# Computed density of states near the Fermi level, outward shift of the neighbours and maximum shift of a host atom of point defects in crystals that contain palladium

Calculated density of states near the Fermi level, outward shift of the neighbours and maximum shift of a host atom for 13 point defects in crystals that contain palladium are given in the table. The calculations used PBE as implemented in VASP.

| crystal | crystal structure | defect | DOS within 0.4 eV of the Fermi level (states/eV per atom) | mean outward shift of neighbours (Å) | max. shift of a host atom (Å) |
|---|---|---|---|---|---|
| CdPd5Se | P4/mmm | Se-on-Cd antisite, cell of 28 atoms | 0.50 | -0.01 | 0.0 |
| PdPt2IrSi4 | Pm | Ir-on-Pt antisite (next to 2 Pd, 2 Pt and 6 Si), cell of 32 atoms | 0.23 | -0.02 | 0.1 |
| MnFePd6 | Fm-3m | Pd vacancy, cell of 31 atoms | 0.85 | -0.05 | 0.1 |
| AlPd | CsCl type | Pd vacancy, cell of 31 atoms | 0.35 | -0.07 | 0.1 |
| ZnPd2 | Pnma | Zn-on-Pd antisite (site 1 of 2), cell of 24 atoms | 0.35 | -0.01 | 0.1 |
| V2FePd | P4/mmm | V-on-Fe antisite, cell of 32 atoms | 1.13 | 0.05 | 0.1 |
| PdSe2 | Pa-3 | Se-on-Pd antisite, cell of 24 atoms | 0.55 | 0.15 | 0.1 |
| Al3Pd2 | P-3m1 | Al-on-Pd antisite, cell of 30 atoms | 0.22 | 0.05 | 0.2 |
| PdPtGe | Pm | Pt vacancy (site 2 of 3), cell of 26 atoms | 0.25 | 0.02 | 0.2 |
| PdTeSe | P3m1 | Pd vacancy, cell of 26 atoms | 0.44 | 0.30 | 0.4 |
| Pd6Si2Ge | P-6 | Si-on-Pd antisite (11-fold site), cell of 27 atoms | 0.26 | -0.03 | 0.5 |
| PdRuSi4 | R-3m | Pd vacancy, cell of 23 atoms | 0.39 | -0.06 | 0.5 |
| AgAuPd6Sn4 | P-3m1 | Sn vacancy (next to 3 Au and 8 Pd), cell of 35 atoms | 0.43 | -0.01 | 0.7 |

The outward shift of the neighbours ranges from -0.07 Å for the Pd vacancy in AlPd to 0.30 Å for the Pd vacancy in PdTeSe. Within this table, knowing the outward shift of the neighbours of a crystal tells one little about its density of states near the Fermi level. For the 3 crystals that contain selenium, the outward shift of the neighbours averages 0.15 Å. The remaining crystals average -0.01 Å.